Below are calculated bulk modulus and density for 11 crystals of two elements. Method: MACE-MPA-0, program: MACE 0.3.16. Mean atomic mass comes from the formula alone, not from the calculations.

| crystal | mean atomic mass (u) | bulk modulus (GPa) | density (g/cm³) |
|---|---|---|---|
| YBi (rock salt) | 148.9 | 51.7 | 7.7 |
| GeTe (R3m) | 100.1 | 30.9 | 5.8 |
| Ba2Te3 (I4_1md) | 131.5 | 27.5 | 5.4 |
| LaC6 (P6_3/mmc) | 30.1 | 206.5 | 4.6 |
| CoPt (Pmma) | 127.0 | 229.1 | 15.7 |
| CdSe (wurtzite) | 95.7 | 39.2 | 5.2 |
| TiFe (CsCl type) | 51.9 | 175.0 | 6.7 |
| InPd5 (P-62m) | 107.8 | 142.4 | 11.0 |
| SnTe (rock salt) | 123.2 | 37.8 | 6.2 |
| AgW3 (R-3m) | 164.8 | 254.4 | 17.1 |
| Li3Cd (Cu3Au type) | 33.3 | 22.6 | 3.0 |

The bulk modulus runs from 22.6 GPa for Li3Cd up to 254.4 GPa for AgW3. On the whole, density goes up with bulk modulus: where the bulk modulus is higher, the density tends to be higher too. LaC6 and SnTe go against this. LaC6 has the higher bulk modulus of the two (206.5 GPa against 37.8 GPa), yet its density is lower: 4.6 g/cm³ against 6.2 g/cm³. Mean bulk modulus: 32.1 GPa for the 3 crystals that contain tellurium, 140.1 GPa for all others.